**Calculated maximum atomic spin moment, change in volume per atom and distance to the site's neighbours of point defects in crystals that contain iron**

Using VASP 6.6.1 at the LDA level, we obtained the maximum atomic spin moment, change in volume per atom and distance to the site's neighbours of 12 point defects in crystals that contain iron, as listed below.

```json
[
  {"crystal": "TiFeCoRe", "crystal structure": "P4mm", "defect": "12.5% Hf", "max. spin moment of an atom (μB)": 1.16, "change in volume (%)": 1.221, "mean distance to neighbours (Å)": 2.770},
  {"crystal": "Fe5SiB2", "crystal structure": "I4/mcm", "defect": "10% Mn", "max. spin moment of an atom (μB)": 1.35, "change in volume (%)": -0.333, "mean distance to neighbours (Å)": 2.161},
  {"crystal": "Fe3CoB2", "crystal structure": "Fmm2", "defect": "16.7% Mn, +1.6% biaxial strain in the (010) plane", "max. spin moment of an atom (μB)": 1.63, "change in volume (%)": 0.359, "mean distance to neighbours (Å)": 2.436},
  {"crystal": "BaYFeCuO5", "crystal structure": "P4mm", "defect": "20% N", "max. spin moment of an atom (μB)": 2.07, "change in volume (%)": -1.041, "mean distance to neighbours (Å)": 1.692},
  {"crystal": "Fe7Co", "crystal structure": "Im-3m", "defect": "Cu-doped, cell of 32 atoms", "max. spin moment of an atom (μB)": 2.19, "change in volume (%)": 0.203, "mean distance to neighbours (Å)": 2.415},
  {"crystal": "Fe3Si", "crystal structure": "Fm-3m", "defect": "Ge-doped, cell of 32 atoms", "max. spin moment of an atom (μB)": 2.31, "change in volume (%)": 0.673, "mean distance to neighbours (Å)": 2.403},
  {"crystal": "Fe2CoNi", "crystal structure": "P4/mmm", "defect": "25% Li", "max. spin moment of an atom (μB)": 2.48, "change in volume (%)": -0.322, "mean distance to neighbours (Å)": 2.560},
  {"crystal": "Li3FeF6", "crystal structure": "P-31m", "defect": "16.7% O", "max. spin moment of an atom (μB)": 3.00, "change in volume (%)": -1.727, "mean distance to neighbours (Å)": 1.972},
  {"crystal": "FePt3", "crystal structure": "P4/mmm", "defect": "Co-doped, cell of 32 atoms", "max. spin moment of an atom (μB)": 3.03, "change in volume (%)": -0.244, "mean distance to neighbours (Å)": 2.704},
  {"crystal": "InFeO3", "crystal structure": "P6_3/mmc", "defect": "16.7% Cl", "max. spin moment of an atom (μB)": 3.52, "change in volume (%)": 16.625, "mean distance to neighbours (Å)": 2.660},
  {"crystal": "FeCoC2O6", "crystal structure": "R-3", "defect": "Ga-doped, cell of 40 atoms", "max. spin moment of an atom (μB)": 3.54, "change in volume (%)": 0.098, "mean distance to neighbours (Å)": 1.980},
  {"crystal": "FeH2SO5", "crystal structure": "C2/c", "defect": "N-doped, cell of 36 atoms", "max. spin moment of an atom (μB)": 3.57, "change in volume (%)": -3.110, "mean distance to neighbours (Å)": 1.037}
]
```

Of all entries, InFeO3 with 16.7% Cl has the largest change in volume per atom (16.625 %) and N-doped FeH2SO5 the smallest (−3.110 %). Crystals with a larger distance to the site's neighbours tend to have a larger change in volume per atom as well. Exceptions do occur. Co-doped FePt3 has a larger distance to the site's neighbours than Ge-doped Fe3Si (2.704 Å against 2.403 Å), yet its change in volume per atom is smaller (−0.244 % against 0.673 %).